### Crystals of space group I4/mmm, calculated Poisson's ratio, mean nearest-neighbour distance and shear modulus

The table below lists Poisson's ratio, mean nearest-neighbour distance and shear modulus for 11 crystals of space group I4/mmm, calculated with r2SCAN in the unnamed code.

```
crystal     Poisson's ratio  mean nearest-neighbour distance (Å)  shear modulus (GPa)
HfTa2C3                0.21                                 2.23                224.4
WSi2                   0.15                                 2.59                209.4
Al4Co2CuRu             0.25                                 2.46                112.0
TiCo2Si2               0.28                                 2.32                103.3
NbAl5Ni2               0.23                                 2.49                 97.3
MnCo5Pt2               0.29                                 2.61                 95.4
TiMo2                  0.30                                 2.69                 91.2
HfTaGe                 0.30                                 2.75                 76.8
Y2Al5In                0.17                                 3.04                 66.2
ThAl8Cu4               0.28                                 2.63                 59.7
La2Sb                  0.25                                 3.33                 32.2
```

The largest mean nearest-neighbour distance in the table belongs to La2Sb at 3.33 Å, the smallest to HfTa2C3 at 2.23 Å. Crystals with a larger mean nearest-neighbour distance mostly have a lower shear modulus. WSi2 and TiCo2Si2 run against this tendency. WSi2 has the larger mean nearest-neighbour distance, 2.59 Å against 2.32 Å, yet its shear modulus is higher: 209.4 GPa against 103.3 GPa.